In this example, the unnamed code and PBE were used to calculate the band gap, lattice parameter a, longitudinal speed of sound and elastic constant C13 for 9 crystals of space group I-4m2 that contain arsenic, and the results are collected in the table below.

| crystal | band gap (eV) | a (Å) | longitudinal speed of sound (km/s) | C13 (GPa) |
|---|---|---|---|---|
| In3Sb2As | 0.00 | 4.595 | 3.539 | 30.6 |
| In3As2P | 0.00 | 4.324 | 4.143 | 39.9 |
| GaIn4As5 | 0.00 | 4.314 | 4.039 | 38.2 |
| Ga3BiAs2 | 0.00 | 4.230 | 3.842 | 34.8 |
| Ga3SbAs2 | 0.00 | 4.182 | 4.417 | 37.3 |
| AlGa4As5 | 0.45 | 4.063 | 4.934 | 43.0 |
| Ga3As2P | 0.59 | 4.008 | 5.120 | 45.0 |
| Al3As2P | 1.50 | 4.000 | 6.326 | 52.8 |
| In3AsN2 | 0.00 | 3.831 | 4.445 | 74.2 |

Next, compare elastic constant C13 and longitudinal speed of sound. In this table, a higher elastic constant C13 usually goes along with a higher longitudinal speed of sound. Looking closely, In3AsN2 and Ga3As2P do not fit the pattern. The elastic constant C13 is 74.2 GPa for In3AsN2 and 45.0 GPa for Ga3As2P, while the longitudinal speed of sound is 4.445 km/s for In3AsN2 and 5.120 km/s for Ga3As2P, so the longitudinal speed of sound of In3AsN2 is lower. The highest elastic constant C13 belongs to In3AsN2, at 74.2 GPa. At the other end sits In3Sb2As, whose elastic constant C13 of 30.6 GPa is the lowest in the table.